The table lists change in volume per atom and distance to the site's neighbours for 13 point defects in crystals that contain iridium. All values were calculated with MACE-MPA-0 in MACE.

```
crystal,crystal structure,defect,change in volume (%),mean distance to neighbours (Å)
Na2IrO3,C2/m,16.7% Bi,3.621,2.297
RhIrO4,Cmmm,"V-doped, cell of 24 atoms",-0.237,1.982
IrO2,rutile,"12.5% Ga, +0.75% biaxial strain in the (001) plane",-0.836,2.001
Ir3Mo,P6_3/mmc,25% Nb,1.026,2.757
ScIr2,cubic Laves,"Ti-doped, cell of 24 atoms",-0.730,3.062
PtIrMo6,Pm-3,"Ag-doped, cell of 32 atoms",0.360,2.821
Pt4Ir,I4/m,25% Ga,-1.618,2.777
AgIrRu2,Pmmm,6.25% Pd,0.416,2.790
Al4CuIr,I422,"Ru-doped, cell of 24 atoms",-0.129,2.561
Nb3Ir,Pm-3n,12.5% Pt,0.134,2.909
Al4Co2NiIr,Pmmm,12.5% Cu,0.730,2.504
Cu6PtIr3,P-6m2,25% Pb,1.454,2.808
SrIr2,cubic Laves,"Ni-doped, cell of 24 atoms",-0.660,2.719
```

The change in volume per atom and the distance to the site's neighbours show no clear relation in this table.